We calculated the band gap and ionisation energy for 12 films with (001) faces and collected the results in the table below. The method was HSEsol, and the program was VASP. As a first step, done beforehand, the crystal structures had been relaxed with PBEsol.

```
crystal       crystal structure              film  band gap (eV)  ionisation energy (eV)
SnPb2S3(001)               Immm            12.4 Å          1.045                     4.3
SiGe(001)                  Pmma  16.6 Å, H-capped          1.417                     5.0
RhAsTe(001)               P2_13            12.3 Å          0.535                     5.2
ZnO(001)              rock salt             8.5 Å          2.397                     6.2
SnF2(001)            P2_12_12_1             8.2 Å          4.593                     6.5
HfGeO4(001)                P2/c             9.9 Å          4.289                     7.0
HfTiO4(001)                P2/c             5.0 Å          4.458                     7.1
PbF2(001)            P2_12_12_1             8.0 Å          5.715                     7.4
TiO2(001)              P4_2/mnm             5.9 Å          4.207                     7.9
LiCl(001)             rock salt            12.7 Å          7.098                     8.1
HfO2(001)                P2_1/c            10.3 Å          5.259                     8.3
TiGe2O6(001)                 C2             5.8 Å          4.144                     8.4
```

When we sorted the crystals by band gap, the ionisation energy mostly rose along with it: where the band gap was larger, the ionisation energy was usually higher too. The trend did not hold for every pair. SnF2(001) had the larger band gap (4.593 eV against 4.144 eV), yet its ionisation energy (6.5 eV) was lower than that of TiGe2O6(001) (8.4 eV). The highest ionisation energy in the table belonged to TiGe2O6(001), with 8.4 eV, and the lowest to SnPb2S3(001), with 4.3 eV.